Below are band gap, ionisation energy and electron affinity for 8 films that contain aluminium. All numbers come from our own r2SCAN calculations in VASP. Before these calculations, another method, PBE, relaxes the crystal structures.

```
crystal          crystal structure    film  band gap (eV)  ionisation energy (eV)  electron affinity (eV)
Al5GaSb6(010)                   Cm  13.2 Å            0.9                    5.00                    4.05
Sc2Al3GaN6(100)               C2/m  13.6 Å            1.1                    3.87                    2.75
AlAs(110)              zinc blende  12.2 Å            1.4                    5.63                    4.27
Al3GaPN3(11-20)               P3m1   5.0 Å            1.5                    5.32                    3.85
AlIn4P5(11-20)                 R3m   8.3 Å            1.7                    5.60                    3.86
Al4GaP5(100)                 I-4m2   3.9 Å            2.5                    6.23                    3.69
AlN(10-10)                wurtzite  10.8 Å            3.1                    5.85                    2.74
AlH3(010)                     Pnnm  11.1 Å            3.4                    6.55                    3.16
```

The band gap spans from 0.9 eV for Al5GaSb6(010) to 3.4 eV for AlH3(010). We see a general tendency for a larger band gap to go with a higher ionisation energy.

Sc2Al3GaN6(100) and Al5GaSb6(010) do not fit the tendency. With the larger band gap (1.1 eV against 0.9 eV), Sc2Al3GaN6(100) still has the lower ionisation energy (3.87 eV against 5.00 eV). The 4 crystals that contain gallium have a mean band gap of 1.5 eV. The others average 2.4 eV.